Below are the volume per atom and elastic constant C33 of 15 crystals of space group P-6m2 that contain carbon. They were calculated, not measured. The method was SevenNet-l3i5, and the program was SevenNet.

```
crystal    volume per atom (Å³)  C33 (GPa)
VMo2C3                    10.07     801.76
CrMo3C2N2                  9.89     732.98
NbVC2                     12.31     657.18
TiNb2CN2                  11.16     623.68
Ta2NbVC4                  11.19     613.56
TaNbPC                    16.86     582.36
Zr3Ta2C5                  12.93     555.28
ZnCr4SiC2                 10.88     376.62
Ta4AlGeC2                 14.50     274.02
ZnCr4GeC2                 11.12     253.20
ZnCr4SnC2                 12.02     237.58
Ga2CO                     11.86     226.86
Ca3TiBi2C                 25.89     112.33
SrLi4CS                   17.87     104.69
Na4SrCS                   23.23      59.53
```

The elastic constant C33 ranges from 59.53 GPa for Na4SrCS to 801.76 GPa for VMo2C3. In most pairs of crystals, the one with the larger volume per atom has the lower elastic constant C33. An exception appears with NbVC2 and ZnCr4SiC2. With 12.31 Å³, NbVC2 has the larger volume per atom, while ZnCr4SiC2 has 10.88 Å³. The elastic constant C33 of NbVC2, 657.18 GPa, is higher than the 376.62 GPa of ZnCr4SiC2. The tendency also fails for TaNbPC relative to Ga2CO. Here TaNbPC is the crystal with the larger volume per atom, 16.86 Å³ as opposed to 11.86 Å³. Its elastic constant C33, however, is higher than that of Ga2CO, with 582.36 GPa as opposed to 226.86 GPa. The volume per atom is almost equal for TiNb2CN2 and ZnCr4GeC2, at 11.16 Å³ and 11.12 Å³. The elastic constant C33 is not. It is 623.68 GPa for TiNb2CN2 and 253.20 GPa for ZnCr4GeC2.